The table below lists the maximum shift of a host atom and density of states near the Fermi level of 16 point defects in crystals that contain carbon, all calculated with r2SCAN in VASP.

```
crystal    crystal structure                                               defect  max. shift of a host atom (Å)  DOS within 0.4 eV of the Fermi level (states/eV per atom)
TiTaC                   P3m1                          C vacancy, cell of 26 atoms                          0.102                                                        0.7
W2C                    P-31m                     C interstitial, cell of 28 atoms                          0.138                                                        0.5
Ta8C5                   R-3m            C vacancy (site 3 of 3), cell of 25 atoms                          0.058                                                        0.5
TaVC                    P3m1                   V-on-Ta antisite, cell of 27 atoms                          0.029                                                        0.4
Nb2VCN2               I4/mmm                          C vacancy, cell of 29 atoms                          0.118                                                        0.4
HfNbCN                   R3m                          C vacancy, cell of 27 atoms                          0.096                                                        0.4
Ta3NbSiC3               Immm  Ta vacancy (next to 5 C and 1 Si), cell of 31 atoms                          2.308                                                        0.4
Ti2GeC              P6_3/mmc                         Ti vacancy, cell of 31 atoms                          0.088                                                        0.3
TiMoC2                  R-3m                  Ti-on-Mo antisite, cell of 28 atoms                          0.021                                                        0.3
LaC2                  I4/mmm                         La vacancy, cell of 23 atoms                          0.097                                                        0.3
MgZrInC                P-6m2                  In-on-Mg antisite, cell of 32 atoms                          0.065                                                        0.2
Hf2CN                 P4/mmm                    N-on-C antisite, cell of 32 atoms                          0.032                                                        0.2
Hf2TiC2N                I4mm                          N vacancy, cell of 29 atoms                          0.089                                                        0.2
Zr2HfCN2                P3m1                         Hf vacancy, cell of 23 atoms                          0.150                                                        0.2
Si2GeSnC2                 Cm  C vacancy (next to 3 Si and 1 Sn), cell of 35 atoms                          0.471                                                        0.1
Si2Ge3C                 P3m1     C-on-Si antisite (site 1 of 2), cell of 24 atoms                          0.281                                                        0.1
```

In this table, the maximum shift of a host atom does not rise or fall in any consistent way with the density of states near the Fermi level. The 3 crystals that contain silicon have a mean maximum shift of a host atom of 1.020 Å, against 0.083 Å for the rest. The Ta vacancy in Ta3NbSiC3 has the largest maximum shift of a host atom in the table, 2.308 Å, and the Ti-on-Mo antisite in TiMoC2 the smallest maximum shift of a host atom, 0.021 Å.